This log entry collects the mean nearest-neighbour distance, effective electron mass and density of 13 crystals that contain tin, calculated at the r2SCAN level in VASP 6.6.1.

```json
[
  {"crystal": "HfSnO4 (Pnc2)", "mean nearest-neighbour distance (Å)": 2.029, "electron mass (mₑ)": 0.447, "density (g/cm³)": 8.313},
  {"crystal": "Cs2SnPbBr6 (Fm-3m)", "mean nearest-neighbour distance (Å)": 3.167, "electron mass (mₑ)": 0.188, "density (g/cm³)": 4.370},
  {"crystal": "Si3SnC4 (P-43m)", "mean nearest-neighbour distance (Å)": 1.940, "electron mass (mₑ)": 0.504, "density (g/cm³)": 4.497},
  {"crystal": "SiGeSn2O8 (Cmm2)", "mean nearest-neighbour distance (Å)": 1.870, "electron mass (mₑ)": 0.263, "density (g/cm³)": 6.285},
  {"crystal": "Si3Ge5Sn2C10 (C2)", "mean nearest-neighbour distance (Å)": 1.964, "electron mass (mₑ)": 0.349, "density (g/cm³)": 5.485},
  {"crystal": "Sr2HfSnO6 (Fm-3m)", "mean nearest-neighbour distance (Å)": 2.210, "electron mass (mₑ)": 0.361, "density (g/cm³)": 6.924},
  {"crystal": "HfSiSn2O8 (R3m)", "mean nearest-neighbour distance (Å)": 1.785, "electron mass (mₑ)": 0.702, "density (g/cm³)": 3.103},
  {"crystal": "ZnSnAs2 (I-42d)", "mean nearest-neighbour distance (Å)": 2.505, "electron mass (mₑ)": 0.023, "density (g/cm³)": 5.481},
  {"crystal": "Li8ZrSnO8 (Amm2)", "mean nearest-neighbour distance (Å)": 1.939, "electron mass (mₑ)": 0.714, "density (g/cm³)": 3.471},
  {"crystal": "Ba2Zr3SnO9 (P4/mmm)", "mean nearest-neighbour distance (Å)": 2.261, "electron mass (mₑ)": 0.954, "density (g/cm³)": 6.112},
  {"crystal": "BaSr2Sn4PbO12 (I4/mmm)", "mean nearest-neighbour distance (Å)": 2.204, "electron mass (mₑ)": 0.236, "density (g/cm³)": 7.213},
  {"crystal": "MgSn3O4 (Amm2)", "mean nearest-neighbour distance (Å)": 2.093, "electron mass (mₑ)": 0.300, "density (g/cm³)": 5.736},
  {"crystal": "Zn2GeSnN4 (Pc)", "mean nearest-neighbour distance (Å)": 1.931, "electron mass (mₑ)": 0.137, "density (g/cm³)": 6.319}
]
```

Of all entries, HfSnO4 comes out with the highest density (8.313 g/cm³) and HfSiSn2O8 with the lowest density (3.103 g/cm³). Across these crystals, effective electron mass and density do not follow each other in any evident way.